Crystals of space group P4/mmm that contain oxygen: degree of spin polarisation near the Fermi level and net spin moment per atom

Here we look at 8 crystals of space group P4/mmm that contain oxygen. Their degree of spin polarisation near the Fermi level and net spin moment per atom were calculated in SIESTA with PBEsol, and the table below shows the results. Before these calculations, all structures were relaxed with a different method, PBE. Only the mean atomic mass stands apart here, as it is obtained from the formula and not from the calculations.

<table>
<tr><th>crystal</th><th>degree of spin polarisation (%)</th><th>mean atomic mass (u)</th><th>net moment per atom (μB)</th></tr>
<tr><td>Ba2FeNiO6</td><td>66.57</td><td>48.52</td><td>0.53</td></tr>
<tr><td>Ca2TiCrO6</td><td>97.55</td><td>27.60</td><td>0.20</td></tr>
<tr><td>ZrRuPb2O6</td><td>26.13</td><td>70.27</td><td>0.18</td></tr>
<tr><td>Ba2VNiO6</td><td>73.45</td><td>48.03</td><td>0.17</td></tr>
<tr><td>La2TiVO6</td><td>24.32</td><td>47.26</td><td>0.15</td></tr>
<tr><td>CaCoCO2</td><td>46.22</td><td>28.60</td><td>0.13</td></tr>
<tr><td>La2AlRuO6</td><td>20.22</td><td>50.19</td><td>0.06</td></tr>
<tr><td>Sr2TiRuO6</td><td>21.16</td><td>42.02</td><td>0.06</td></tr>
</table>

On the whole, the net spin moment per atom rises along with the degree of spin polarisation near the Fermi level: where the degree of spin polarisation near the Fermi level is higher, the net spin moment per atom is usually larger too. You can see an exception in Ca2TiCrO6 and Ba2FeNiO6: Ca2TiCrO6 has the higher degree of spin polarisation near the Fermi level of the two, 97.55 % compared with 66.57 %, and still its net spin moment per atom (0.20 μB) is smaller than that of Ba2FeNiO6 (0.53 μB).

Averaged over the 3 crystals that contain ruthenium, the degree of spin polarisation near the Fermi level comes to 22.50 %, compared with 61.62 % for the rest of the table. The degree of spin polarisation near the Fermi level is highest for Ca2TiCrO6, at 97.55 %, and lowest for La2AlRuO6, at 20.22 %.